Calculations with PBEsol, carried out in VASP, give the elastic constant C33, maximum zone-centre phonon frequency without LO shift and formation energy of the 8 crystals that contain bromine listed below. As for the mean atomic mass, it follows from the formula rather than from the calculations.

| crystal | C33 (GPa) | max. phonon at Γ, no LO shift (cm⁻¹) | formation energy (eV/atom) | mean atomic mass (u) |
|---|---|---|---|---|
| Rb3I2Br (P4/mmm) | 32 | 99.21 | -1.6835 | 98.35 |
| RbIBr2 (P4/mmm) | 58 | 223.50 | -0.9444 | 93.04 |
| Cs2Rb2Br2O (I4/mmm) | 31 | 231.65 | -1.4848 | 87.51 |
| CsGeBrCl2 (P4/mmm) | 62 | 101.27 | -1.3402 | 71.27 |
| SrCaPBr (P4/mmm) | 145 | 211.15 | -1.4938 | 59.64 |
| Ca2PBr (P-6m2) | 123 | 235.42 | -1.3973 | 47.76 |
| Sc3C2Br (P-3m1) | 182 | 604.02 | -0.9652 | 39.80 |
| LiBrF6 (R-3) | 60 | 566.69 | -1.4798 | 25.10 |

In most cases, a crystal with a higher mean atomic mass has a lower maximum zone-centre phonon frequency without LO shift. For RbIBr2 and CsGeBrCl2 the tendency does not hold. With 93.04 u, the mean atomic mass of RbIBr2 is higher than the 71.27 u of CsGeBrCl2, yet its maximum zone-centre phonon frequency without LO shift, 223.50 cm⁻¹, is higher than 101.27 cm⁻¹. The maximum zone-centre phonon frequency without LO shift spans from 99.21 cm⁻¹ for Rb3I2Br up to 604.02 cm⁻¹ for Sc3C2Br.